**Crystals that contain bromine compared by effective electron mass, mean nearest-neighbour distance and density**

The table below gathers 9 crystals that contain bromine and gives their effective electron mass, mean nearest-neighbour distance and density, all calculated with LDA in CP2K.

\begin{tabular}{lrrr}
\hline
crystal & electron mass (mₑ) & mean nearest-neighbour distance (Å) & density (g/cm³) \\
\hline
Cs2Pb2IBr5 (Cmmm) & 0.181 & 3.076 & 5.1 \\
CsMgBr3 (P6\_3/mmc) & 0.281 & 2.865 & 4.4 \\
KAgBr2 (Pmmn) & 0.279 & 2.848 & 4.7 \\
Rb2CaSnBrCl5 (Amm2) & 0.578 & 2.808 & 3.1 \\
Mg4I5Br3 (Cm) & 0.243 & 2.787 & 4.5 \\
Cs2Al2Br3Cl3 (Fmm2) & 0.326 & 2.689 & 3.9 \\
MgZnI2Br2 (Pmm2) & 0.256 & 2.540 & 4.4 \\
Cd3Br4F2 (I4/mmm) & 0.245 & 2.404 & 4.4 \\
Zn3Br4F2 (I4/mmm) & 0.257 & 2.211 & 4.4 \\
\hline
\end{tabular}

In most cases, the crystals with the larger effective electron mass turn out to be the ones with the lower density. KAgBr2 and Cd3Br4F2 go against the tendency: KAgBr2 has the larger effective electron mass of the two (0.279 mₑ against 0.245 mₑ), while its density is higher (4.7 g/cm³ against 4.4 g/cm³). Of all the crystals listed, Rb2CaSnBrCl5 has the largest effective electron mass, namely 0.578 mₑ, and Cs2Pb2IBr5 the smallest, namely 0.181 mₑ. The 3 crystals in the table that contain iodine have a mean effective electron mass of 0.227 mₑ, compared with 0.328 mₑ for the rest.